**Results for phosphorus-doped crystals: change in volume per atom and distance to the site's neighbours**

Calculations with optPBE-vdW in VASP 6.6.1 gave the change in volume per atom and distance to the site's neighbours of the 7 phosphorus-doped crystals shown below.

```
crystal   crystal structure                     defect  change in volume (%)  mean distance to neighbours (Å)
Hf2PtS6               P-3m1  P-doped, cell of 36 atoms                 -1.52                            2.566
Sc2C              CdI2 type  P-doped, cell of 27 atoms                  3.00                            2.513
Hf5Te4                 I4/m  P-doped, cell of 27 atoms                 -1.16                            2.709
SnSb4Se7              P-3m1  P-doped, cell of 48 atoms                 -1.21                            2.902
Bi3Te2S               P-3m1  P-doped, cell of 48 atoms                 -1.20                            2.785
AlAgO2               Pna2_1  P-doped, cell of 32 atoms                  3.77                            2.339
Ta4N5                  I4/m  P-doped, cell of 36 atoms                  2.88                            2.329
```

Of all entries, P-doped AlAgO2 has the largest change in volume per atom, at 3.77 %. P-doped Hf2PtS6 has the smallest, at -1.52 %. Crystals with a larger distance to the site's neighbours tend to have a smaller change in volume per atom. An exception is P-doped Bi3Te2S. With a larger distance to the site's neighbours than P-doped Hf2PtS6 (2.785 Å and 2.566 Å), it has the larger change in volume per atom (-1.20 % and -1.52 %).